**Crystals with the Heusler structure, with calculated minimum optical phonon frequency and lattice parameter a**

Calculations with PBEsol in VASP gave the minimum optical phonon frequency and lattice parameter a of 17 crystals with the Heusler structure, which are collected in the table.

```
crystal	min. optical phonon at Γ (cm⁻¹)	a (Å)
LiTl2Bi	64.58	7.59
SrTlHg2	60.03	7.53
LaAlHg2	76.54	7.23
YTlAu2	70.00	6.96
Li2TlSb	51.08	6.95
CdAg2Pb	69.54	6.92
CuAg2Sn	96.38	6.48
LiAg2Si	104.88	6.17
ScGaCu2	121.76	6.10
MgCu2Ge	99.33	6.07
MgAlRh2	194.51	6.03
Al2CoAg	129.98	6.00
GaCoRe2	143.86	5.95
NbMn2Al	239.50	5.93
AlNi2Ag	171.99	5.87
GaNi2Ru	151.08	5.78
LiCo2Ge	232.96	5.53
```

Of all entries, LiTl2Bi has the largest lattice parameter a (7.59 Å) and LiCo2Ge the smallest (5.53 Å). A larger lattice parameter a mostly goes together with a lower minimum optical phonon frequency in this table. LiTl2Bi and Li2TlSb do not follow the tendency. The lattice parameter a is 7.59 Å for LiTl2Bi and 6.95 Å for Li2TlSb, so larger for LiTl2Bi, while the minimum optical phonon frequency of LiTl2Bi (64.58 cm⁻¹) is higher than that of Li2TlSb (51.08 cm⁻¹). A nearly equal lattice parameter a (6.07 Å for MgCu2Ge, 6.03 Å for MgAlRh2) does not bring an equal minimum optical phonon frequency here: the values are 99.33 cm⁻¹ and 194.51 cm⁻¹. A mean lattice parameter a of 7.26 Å is found for the 4 crystals that contain thallium, and one of 6.16 Å for the others.